For 10 crystals of four elements I computed the band gaps with PBEsol+U. The calculations were carried out in SIESTA, and the table summarizes the results. The crystal structures were relaxed beforehand with PBEsol. Unlike the other columns, the mean atomic mass is not a result of the calculations but is fixed by the formula.

| crystal | mean atomic mass (u) | band gap (eV) |
|---|---|---|
| Hf4Zn3SnO12 (Im-3) | 61.04 | 3.60 |
| ScGaCu2O4 (C2/m) | 38.22 | 1.55 |
| Sr2HfTiO6 (P4/mmm) | 49.76 | 2.13 |
| Sr2HfSnO6 (I4/m) | 56.84 | 4.06 |
| ZrHfPb2O6 (I4mm) | 78.01 | 2.12 |
| HfTiPb2O6 (I4mm) | 73.68 | 2.33 |
| Sr2HfTiO6 (Fm-3m) | 49.76 | 2.74 |
| Hf2SiGeO8 (I-4m2) | 48.81 | 4.77 |
| TiSnPb2O6 (P4mm) | 67.70 | 1.80 |
| Ti4SN4O (Cm) | 29.56 | 1.86 |

In this set, the band gap is largest for Hf2SiGeO8 and smallest for ScGaCu2O4, at 4.77 eV and 1.55 eV respectively. The band gaps and mean atomic masses in the table do not vary together in any evident manner. Although the mean atomic mass is almost equal for Sr2HfTiO6 (P4/mmm) (49.76 u) and Hf2SiGeO8 (48.81 u), the band gap is 2.13 eV for the former and 4.77 eV for the latter. I find a mean band gap of 3.11 eV for the 7 crystals that contain hafnium, and of 1.74 eV for the rest.